The table below lists the density and volume per atom of 11 crystals that contain antimony, calculated with r2SCAN+rVV10 in the unnamed plane-wave code. Unlike the other columns, the mean atomic mass is not a result of the calculations but is obtained from the formula of each crystal.

| crystal | mean atomic mass (u) | density (g/cm³) | volume per atom (Å³) |
|---|---|---|---|
| BaPtSb (P-6m2) | 151 | 8.58 | 29.31 |
| Lu3SbAs4 (Pm-3m) | 118 | 8.45 | 23.25 |
| GeSb2Te4 (I422) | 118 | 6.05 | 32.38 |
| Ge2Sb2Te5 (P-3m1) | 114 | 6.27 | 30.22 |
| MgSnSb2 (P-4m2) | 97 | 4.69 | 34.21 |
| BeGeSb2 (Pmn2_1) | 81 | 5.38 | 25.11 |
| KSi2Sb3 (P-3m1) | 77 | 4.78 | 26.65 |
| AuSbCl4 (P4/mmm) | 77 | 4.34 | 29.39 |
| Be2Sb3P (Cm) | 69 | 5.47 | 20.98 |
| PdSb2N4 (I4/mmm) | 58 | 6.16 | 15.63 |
| InSbH6 (Amm2) | 30 | 3.06 | 16.46 |

- On the whole, a higher density is accompanied by a higher mean atomic mass.
- One departure from the trend concerns PdSb2N4 and MgSnSb2. With 6.16 g/cm³ against 4.69 g/cm³, PdSb2N4 has the higher density, but its mean atomic mass (58 u) is lower than that of MgSnSb2 (97 u).
- Although the atoms of MgSnSb2 are heavier, it is the less dense of the two. This follows from the volume per atom, which is 34.21 Å³ for MgSnSb2 against 15.63 Å³ for PdSb2N4.
- With density values of 6.27 g/cm³ and 6.16 g/cm³, Ge2Sb2Te5 and PdSb2N4 are almost indistinguishable in this respect, whereas their mean atomic mass values, 114 u and 58 u, are clearly distinct.